# Calculated degree of spin polarisation near the Fermi level, density of states near the Fermi level and formation energy of crystals of space group Imma

We consider 7 crystals of space group Imma. Their degree of spin polarisation near the Fermi level, density of states near the Fermi level and formation energy were calculated at the PBE level with GPAW and are listed in the table.

| crystal | degree of spin polarisation (%) | DOS within 0.2 eV of the Fermi level (states/eV per atom) | formation energy (eV/atom) |
|---|---|---|---|
| LaMnCu | 39.8 | 1.26 | 0.1064 |
| YFeCu | 51.8 | 1.18 | -0.0545 |
| LaMnFe | 26.4 | 1.13 | 0.1678 |
| NbVMn | 26.1 | 1.00 | -0.1803 |
| YCoCu | 24.1 | 0.88 | -0.1623 |
| ScFeRh | 4.0 | 0.83 | -0.5423 |
| SrRuO3 | 53.4 | 0.39 | -1.7784 |

Of all entries, SrRuO3 shows the highest degree of spin polarisation near the Fermi level and ScFeRh the lowest, at 53.4 % and 4.0 % respectively. The density of states near the Fermi level does not follow the degree of spin polarisation near the Fermi level in any evident way here.